Calculated distance to the site's neighbours and change in volume per atom for zinc-doped crystals

Entries: 10 zinc-doped crystals. For each, distance to the site's neighbours and change in volume per atom as calculated with SevenNet-0 (SevenNet).

| crystal | crystal structure | defect | mean distance to neighbours (Å) | change in volume (%) |
|---|---|---|---|---|
| BN | wurtzite | Zn-doped, cell of 36 atoms | 1.8429 | 3.9 |
| La2AlGaO6 | R-3 | Zn-doped, cell of 40 atoms | 2.0894 | 1.4 |
| LiF | I4/mmm | Zn-doped, +0.5% biaxial strain in the (001) plane, cell of 32 atoms | 2.0705 | 1.4 |
| Al6CuAg | P4/mmm | Zn-doped, cell of 32 atoms | 2.8387 | 1.0 |
| GaAlN2 | P3m1 | Zn-doped, cell of 36 atoms | 2.0226 | 0.6 |
| AlPd | P2_13 | Zn-doped, cell of 32 atoms | 2.6686 | 0.1 |
| AlGaSbP | Cm | Zn-doped, −1.5% biaxial strain in the (10-10) plane, cell of 36 atoms | 2.4925 | 0.0 |
| Al | fcc | Zn-doped, cell of 27 atoms | 2.8455 | −0.1 |
| AlInSbP | Pmm2 | Zn-doped, cell of 32 atoms | 2.5630 | −1.7 |
| TlBiTe2 | R-3m | Zn-doped, cell of 28 atoms | 3.2494 | −2.9 |

Zn-doped TlBiTe2 has the largest distance to the site's neighbours in the table, 3.2494 Å. Zn-doped BN has the smallest, 1.8429 Å. Where the change in volume per atom is larger, the distance to the site's neighbours is mostly smaller. Zn-doped Al6CuAg and Zn-doped AlGaSbP go against the trend. Change in volume per atom: 1.0 % and 0.0 %. Distance to the site's neighbours: 2.8387 Å and 2.4925 Å, so the distance to the site's neighbours of Zn-doped Al6CuAg is larger.